## Crystals that contain oxygen and their density, band gap, formation energy and mean nearest-neighbour distance

For 14 crystals that contain oxygen, the density, band gap, formation energy and mean nearest-neighbour distance were calculated with revPBE, using SIESTA 5.4.2. The results are given in the following table. With revPBE, computed band gaps typically fall below the measured values.

```
crystal    structure  density (g/cm³)  band gap (eV)  formation energy (eV/atom)  mean nearest-neighbour distance (Å)
La2YAlO6        Amm2             5.50           2.82                      -3.222                                2.148
SnCO4            I-4             4.01           2.44                      -1.007                                1.518
SnSiO4         F-43m             2.47           2.25                      -1.623                                1.690
SiGeO4          Cmmm             5.00           2.13                      -1.808                                1.838
ZrSnPb2O6     P4/mmm             8.08           1.82                      -1.754                                2.263
Ti2SnPbO6     P4/mmm             6.83           1.31                      -2.254                                2.149
TiRuO3           R3c             6.18           0.46                      -1.908                                1.983
Sr3Mo2O7      I4/mmm             5.60           0.00                      -2.440                                2.163
Ba2ZrRuO6      Fm-3m             6.51           0.00                      -2.492                                2.226
WMoO6         P4/mmm             5.52           0.00                      -1.957                                1.918
InCuO           Cmme             5.61           0.00                      -0.421                                2.045
Sr2ZrRuO6       I4/m             5.67           0.00                      -2.493                                2.156
Na2CuSbO4      P-6m2             4.07           0.00                      -0.924                                2.109
MnCd3O4       P4/mmm             7.05           0.00                      -1.048                                2.373
```

The highest density in the table was found for ZrSnPb2O6 (8.08 g/cm³), the lowest for SnSiO4 (2.47 g/cm³). The density and the mean nearest-neighbour distance tended to rise together: where the density was higher, the mean nearest-neighbour distance was usually larger as well. A comparison of TiRuO3 and La2YAlO6 gave a contrary result: TiRuO3 had a higher density (6.18 g/cm³, against 5.50 g/cm³ for La2YAlO6), but its mean nearest-neighbour distance was smaller (1.983 Å, against 2.148 Å). Although the density of SnCO4, 4.01 g/cm³, was close to that of Na2CuSbO4, 4.07 g/cm³, their mean nearest-neighbour distance differed markedly, at 1.518 Å and 2.109 Å.